For 14 crystals of space group Pm, the effective electron mass and volume per atom were calculated with PBE in GPAW 26.7.0 and are given in the table. The formula alone determines the mean atomic mass given in the table.

| crystal | electron mass (mₑ) | volume per atom (Å³) | mean atomic mass (u) |
|---|---|---|---|
| TiSi2SnO8 | 1.019 | 9.8 | 29.2 |
| AlInB2N4 | 0.322 | 10.5 | 27.4 |
| Mg6ZnCd3O10 | 0.262 | 10.8 | 35.4 |
| Si5SnC6 | 0.299 | 11.4 | 27.6 |
| Si3Ge3N8 | 0.362 | 11.7 | 29.6 |
| LaLu2YO6 | 0.570 | 14.2 | 67.4 |
| Ge3Sn3N8 | 0.140 | 14.9 | 49.0 |
| AlGa2BAs4 | 0.198 | 21.1 | 59.6 |
| AlGa2InAsP3 | 0.107 | 23.1 | 56.1 |
| ZnBeCd2Se4 | 0.109 | 24.7 | 76.9 |
| Al3SbAs2 | 0.117 | 25.6 | 58.8 |
| Cd4TeSeS2 | 0.071 | 29.0 | 90.0 |
| MgZn2CdTe4 | 0.096 | 32.2 | 97.2 |
| ScBiSb2Te4Se2 | 0.410 | 33.1 | 116.6 |

Volume per atom ranges from 9.8 Å³ for TiSi2SnO8 to 33.1 Å³ for ScBiSb2Te4Se2. The tendency is clear but not strict: a higher mean atomic mass usually means a larger volume per atom.

LaLu2YO6 goes against this: its mean atomic mass is higher than that of AlGa2InAsP3 (67.4 u against 56.1 u), yet its volume per atom is smaller (14.2 Å³ against 23.1 Å³). Mean volume per atom: 31.4 Å³ for the 3 crystals that contain tellurium, 16.2 Å³ for the rest.